**Longitudinal speed of sound, maximum zone-centre phonon frequency without LO shift, elastic constant C12 and transverse speed of sound for a set of crystals that contain nitrogen**

This table gathers calculated values of longitudinal speed of sound, maximum zone-centre phonon frequency without LO shift, elastic constant C12 and transverse speed of sound for 12 crystals that contain nitrogen. The calculations used PET-OMAD-S and were run in UPET 0.3.1.

| crystal | structure | longitudinal speed of sound (km/s) | max. phonon at Γ, no LO shift (cm⁻¹) | C12 (GPa) | transverse speed of sound (km/s) |
|---|---|---|---|---|---|
| Ti2VCN2 | P-3m1 | 9.42 | 683.69 | 156 | 5.428 |
| VN | rock salt | 9.07 | 403.44 | 168 | 4.898 |
| ZrTi6N7 | R-3m | 9.04 | 621.42 | 152 | 5.195 |
| Al3P2N | P3m1 | 7.82 | 660.28 | 66 | 4.124 |
| HfTi2Mo3N6 | P3m1 | 7.71 | 601.16 | 160 | 4.407 |
| Nb2VCN2 | P3m1 | 7.55 | 664.10 | 180 | 3.783 |
| Sc3GaIn2N6 | P3m1 | 7.32 | 639.23 | 122 | 4.209 |
| ZrHfNbN3 | P3m1 | 6.69 | 559.83 | 142 | 3.752 |
| HfTiTaN3 | P-3m1 | 6.19 | 593.59 | 159 | 3.372 |
| YIn2N3 | P-3m1 | 6.04 | 553.67 | 108 | 3.394 |
| CdGeN2 | R3m | 5.42 | 833.44 | 80 | 2.745 |
| Zn2PbN2 | P-3m1 | 4.52 | 393.34 | 80 | 2.378 |

As a general tendency, the transverse speed of sound is higher in crystals whose longitudinal speed of sound is higher. For VN and ZrTi6N7 the pattern is reversed: VN leads in longitudinal speed of sound (9.07 km/s against 9.04 km/s), yet its transverse speed of sound is lower (4.898 km/s against 5.195 km/s). Ti2VCN2 shows the highest longitudinal speed of sound in the table, at 9.42 km/s, while Zn2PbN2 shows the lowest, at 4.52 km/s.